## Calculated Poisson's ratio, mean nearest-neighbour distance, density and shear modulus for crystals of space group P4/mmm that contain gold

What follows are calculated Poisson's ratio, mean nearest-neighbour distance, density and shear modulus for 20 crystals of space group P4/mmm that contain gold. I did the calculations in MACE at the MACE-MPA-0 level.

| crystal | Poisson's ratio | mean nearest-neighbour distance (Å) | density (g/cm³) | shear modulus (GPa) |
|---|---|---|---|---|
| GaAu5P | 0.463 | 2.72 | 14.109 | 7 |
| GaAuBi2 | 0.455 | 3.20 | 11.297 | 6 |
| AuPt | 0.396 | 2.86 | 19.434 | 39 |
| Cu2AgAuSn2 | 0.388 | 2.73 | 9.830 | 17 |
| AuPd2Sn | 0.385 | 2.85 | 12.496 | 31 |
| CuAu | 0.383 | 2.72 | 14.317 | 33 |
| AgAu | 0.382 | 2.93 | 14.085 | 26 |
| AuPd | 0.377 | 2.85 | 15.025 | 38 |
| BaYAu2O5 | 0.371 | 2.25 | 8.369 | 26 |
| FeNiAu2 | 0.354 | 2.74 | 14.123 | 50 |
| Co2AuSn | 0.346 | 2.70 | 12.229 | 45 |
| Mg2AgAu | 0.328 | 2.87 | 8.076 | 25 |
| Cs2InAuI6 | 0.314 | 3.20 | 5.068 | 8 |
| Cs2GaAuI6 | 0.302 | 3.15 | 5.170 | 8 |
| Sc3AuRu2 | 0.300 | 2.79 | 8.415 | 55 |
| Cs2AuSbI6 | 0.299 | 3.24 | 4.926 | 7 |
| Cs2AuPI6 | 0.270 | 3.09 | 5.189 | 9 |
| Cs2YAuI6 | 0.255 | 3.21 | 4.596 | 7 |
| RbK2AuO | 0.234 | 2.88 | 4.043 | 10 |
| Rb2KAuO | 0.232 | 2.93 | 4.314 | 10 |

- The spread in Poisson's ratio is set by GaAu5P, at 0.463, and Rb2KAuO, at 0.232.
- There is a loose tendency for crystals with a higher density to have a higher Poisson's ratio too.
- An exception I noticed is AuPd: its density of 15.025 g/cm³ is above the 11.297 g/cm³ of GaAuBi2, but its Poisson's ratio, 0.377, is lower than the 0.455 I get for GaAuBi2.
- FeNiAu2 is another exception: its density is higher than that of Cu2AgAuSn2 (14.123 g/cm³ against 9.830 g/cm³), yet its Poisson's ratio is lower (0.354 against 0.388).
- Split by whether they contain gallium, the crystals give mean Poisson's ratios of 0.407 (those 3) and 0.330 (the rest).